**Calculated lattice parameter a and formation energy of crystals of space group P4/mmm that contain nitrogen**

For 8 crystals of space group P4/mmm that contain nitrogen, the lattice parameter a and formation energy were calculated in VASP 6.6.1 with MS2, and the table collects the results.

```
crystal  a (Å)  formation energy (eV/atom)
ZrNbCN   3.233                       -1.03
ZrTiN2   3.134                       -1.78
HfTiCN   3.117                       -1.43
HfTaCN   3.155                       -1.17
ZrMoN2   3.139                       -0.98
ZrHfCN   3.252                       -1.46
ZrCrN2   3.123                       -1.23
ZrHfN2   3.205                       -1.86
```

In this set, the lattice parameter a did not follow the formation energy in any recognisable pattern. The smallest lattice parameter a in the table belonged to HfTiCN (3.117 Å), the largest to ZrHfCN (3.252 Å).